For 7 crystals of two elements, the volume per atom, product of resistivity and mean free path and density were calculated with r2SCAN+D3(BJ), using the unnamed code, and are collected in the table.

| crystal | volume per atom (Å³) | resistivity × mean free path (×10⁻¹⁶ Ω m²) | density (g/cm³) |
|---|---|---|---|
| RuO2 (rutile) | 10.33 | 13.928 | 7.129 |
| AgPd3 (I4/mmm) | 15.15 | 8.235 | 11.700 |
| NbW (Cmmm) | 16.52 | 6.764 | 13.905 |
| AgAu3 (I4/mmm) | 17.12 | 9.536 | 16.948 |
| IrO2 (rutile) | 10.55 | 11.976 | 11.768 |
| TaNb (Cmmm) | 17.76 | 4.215 | 12.806 |
| ScB2 (P6/mmm) | 9.92 | 10.517 | 3.716 |

Crystals with a larger product of resistivity and mean free path mostly have a smaller volume per atom. An exception is seen for RuO2 and ScB2: RuO2 has the larger product of resistivity and mean free path of the two (13.928 ×10⁻¹⁶ Ω m² against 10.517 ×10⁻¹⁶ Ω m²), yet its volume per atom is larger (10.33 Å³ against 9.92 Å³). The product of resistivity and mean free path is largest for RuO2 and smallest for TaNb, with values of 13.928 ×10⁻¹⁶ Ω m² and 4.215 ×10⁻¹⁶ Ω m² respectively.